**Computed elastic constant C12 and maximum zone-centre phonon frequency without LO shift across crystals that contain caesium**

The table lists the elastic constant C12 and maximum zone-centre phonon frequency without LO shift of 9 crystals that contain caesium, calculated with PET-MAD-S 1.6 in UPET 0.3.1.

\begin{tabular}{lrr}
\hline
crystal & C12 (GPa) & max. phonon at Γ, no LO shift (cm⁻¹) \\
\hline
Cs2IBr (P4/mmm) & 5.0 & 82 \\
CsGeI2F (P4/mmm) & 6.7 & 141 \\
CsSr2AsI2 (P-6m2) & 18.1 & 166 \\
Cs2Rb2PBr (R-3m) & 8.5 & 178 \\
Cs2LiLaCl6 (P4/mmm) & 10.4 & 279 \\
CsKTeCl6 (F-43m) & 9.3 & 287 \\
CsKHfF6 (P3m1) & 24.0 & 570 \\
CsNaGeF6 (F-43m) & 24.8 & 582 \\
CsNaGeH6 (F-43m) & 18.9 & 1721 \\
\hline
\end{tabular}

There is a tendency for the maximum zone-centre phonon frequency without LO shift to be higher where the elastic constant C12 is higher. The tendency does not hold for CsSr2AsI2 and CsKTeCl6. Although CsSr2AsI2 has a higher elastic constant C12, 18.1 GPa compared with 9.3 GPa, its maximum zone-centre phonon frequency without LO shift of 166 cm⁻¹ is lower than the 287 cm⁻¹ of CsKTeCl6.